Crystals of space group Cmmm: calculated density of states near the Fermi level and Fermi velocity

We calculated the density of states near the Fermi level and Fermi velocity of 10 crystals of space group Cmmm with LAK in VASP. The results are collected in the table. Structural relaxation was done separately, with PBE, before these calculations. Mean atomic masses are obtained from the chemical formula, not from the calculations.

```
crystal  DOS within 0.2 eV of the Fermi level (states/eV per atom)  mean Fermi velocity (×10⁵ m/s)  mean atomic mass (u)
TiVSi2                                                       0.568                             3.9                  38.7
AlNiCu2                                                      0.497                             4.9                  53.2
MgCu3                                                        0.289                             9.8                  53.7
TiTaSi2                                                      0.475                             5.0                  71.2
FeRu                                                         0.567                             5.1                  78.5
MgAg3                                                        0.263                            11.8                  87.0
Fe2NiPt                                                      0.587                             4.9                  91.4
CuIr                                                         0.969                             4.3                 127.9
AgW                                                          0.637                             5.8                 145.9
HfTa                                                         1.546                             4.1                 179.7
```

In this set, TiVSi2 has the lowest Fermi velocity, 3.9 ×10⁵ m/s, and MgAg3 the highest, 11.8 ×10⁵ m/s. Crystals with a higher Fermi velocity mostly have a lower density of states near the Fermi level. The tendency fails for AgW and AlNiCu2. Although AgW has the higher Fermi velocity, 5.8 ×10⁵ m/s against 4.9 ×10⁵ m/s, its density of states near the Fermi level of 0.637 states/eV per atom is higher than the 0.497 states/eV per atom of AlNiCu2.